Here we collect 9 crystals of three elements together with their density and mean nearest-neighbour distance. Every value was calculated with r2SCAN, using GPAW.

| crystal | structure | density (g/cm³) | mean nearest-neighbour distance (Å) |
|---|---|---|---|
| Ta2NbN3 | P3m1 | 10.594 | 1.9667 |
| LuNi2Ge2 | I4/mmm | 9.425 | 2.4734 |
| Zr6NiSn2 | P-62m | 7.240 | 2.8353 |
| TiV3Cr8 | P-4m2 | 6.761 | 2.5003 |
| TaHO2 | P4/mmm | 6.327 | 1.9083 |
| Mg3PbSe4 | Pm-3m | 5.312 | 2.8558 |
| NaBiS2 | R-3m | 5.137 | 2.8607 |
| Sc4As3P | Pm-3m | 4.496 | 2.7192 |
| KMgBi | P4/nmm | 4.489 | 3.2195 |

In most of the table, the mean nearest-neighbour distance falls as the density rises, so that a higher density tends to come with a smaller mean nearest-neighbour distance. LuNi2Ge2 and TaHO2 go against the tendency. Although the density of LuNi2Ge2 is higher (9.425 g/cm³ versus 6.327 g/cm³), its mean nearest-neighbour distance is larger than that of TaHO2 (2.4734 Å versus 1.9083 Å).